The table lists the refractive index and maximum zone-centre phonon frequency without LO shift of 7 crystals of three elements, calculated with r2SCAN+D4 in the unnamed code.

| crystal | structure | long-wavelength refractive index | max. phonon at Γ, no LO shift (cm⁻¹) |
|---|---|---|---|
| Li4AsH | I4_1/a | 2.47 | 927.25 |
| Li4PH | I4_1/a | 2.36 | 911.48 |
| Rb4Br3Cl | Im-3m | 1.64 | 104.72 |
| K4Br3Cl | Im-3m | 1.64 | 131.90 |
| Cs4Br3Cl | Im-3m | 1.69 | 91.28 |
| TeH3C4 | P2_1/c | 1.97 | 3218.21 |
| K3SI | R3 | 1.65 | 228.97 |

The maximum zone-centre phonon frequency without LO shift ranges from 91.28 cm⁻¹ for Cs4Br3Cl to 3218.21 cm⁻¹ for TeH3C4. The table shows a broad positive relation between refractive index and maximum zone-centre phonon frequency without LO shift: a higher refractive index usually accompanies a higher maximum zone-centre phonon frequency without LO shift. A deviation: Cs4Br3Cl has refractive index 1.69 and maximum zone-centre phonon frequency without LO shift 91.28 cm⁻¹, while K4Br3Cl has refractive index 1.64 and maximum zone-centre phonon frequency without LO shift 131.90 cm⁻¹. Although the refractive index of Cs4Br3Cl is higher, its maximum zone-centre phonon frequency without LO shift is lower. Down the group, the maximum zone-centre phonon frequency without LO shift decreases at each step: K4Br3Cl 131.90 cm⁻¹, Rb4Br3Cl 104.72 cm⁻¹, Cs4Br3Cl 91.28 cm⁻¹. The 3 crystals that contain hydrogen have a mean maximum zone-centre phonon frequency without LO shift of 1685.65 cm⁻¹, the remaining ones 139.22 cm⁻¹.